Computed mean nearest-neighbour distance and surface energy of selected films with (11-20) faces that contain cobalt

For 17 films with (11-20) faces that contain cobalt, the table reports the mean nearest-neighbour distance and surface energy, computed at the SevenNet-0 level in SevenNet.

```
crystal	crystal structure	film	mean nearest-neighbour distance (Å)	surface energy (J/m²)
CoPt(11-20)	R-3m	9.3 Å	2.54	1.99
MnCoSn(11-20)	P6_3/mmc	8.6 Å	2.53	0.98
MnCo(11-20)	WC type	6.1 Å	2.43	2.20
CoRu(11-20)	R-3m	7.7 Å	2.43	2.71
MnCoGe(11-20)	P6_3/mmc	4.1 Å	2.42	1.45
FeCoNi(11-20)	P3m1	4.9 Å	2.39	2.08
CoNiCu(11-20)	P3m1	5.0 Å	2.39	1.95
Al2GaCo2(11-20)	P3m1	4.0 Å	2.39	1.65
TiAl2CoNi2(11-20)	P3m1	4.1 Å	2.38	1.65
CoCu(11-20)	WC type	3.7 Å	2.34	2.01
Ti2CoNi2Si4(11-20)	P3m1	7.7 Å	2.33	1.47
CoAgSi4(11-20)	R-3m	5.7 Å	2.29	0.80
ZnCo3Si5(11-20)	P3m1	5.7 Å	2.29	1.10
CoNiSi4(11-20)	R-3m	3.7 Å	2.29	1.07
Co2NiSi6(11-20)	P-3m1	3.8 Å	2.28	1.12
ZnCoSO(11-20)	P3m1	6.9 Å	2.00	0.32
CoPtO2(11-20)	R-3m	8.4 Å	1.90	0.55
```

CoPt(11-20) shows the largest mean nearest-neighbour distance in the set, 2.54 Å, while CoPtO2(11-20) shows the smallest, 1.90 Å. As a tendency, the mean nearest-neighbour distance is larger for crystals whose surface energy is higher. One case that departs from this is CoCu(11-20), whose surface energy of 2.01 J/m² exceeds the 0.98 J/m² of MnCoSn(11-20), while its mean nearest-neighbour distance of 2.34 Å is smaller than the 2.53 Å of MnCoSn(11-20).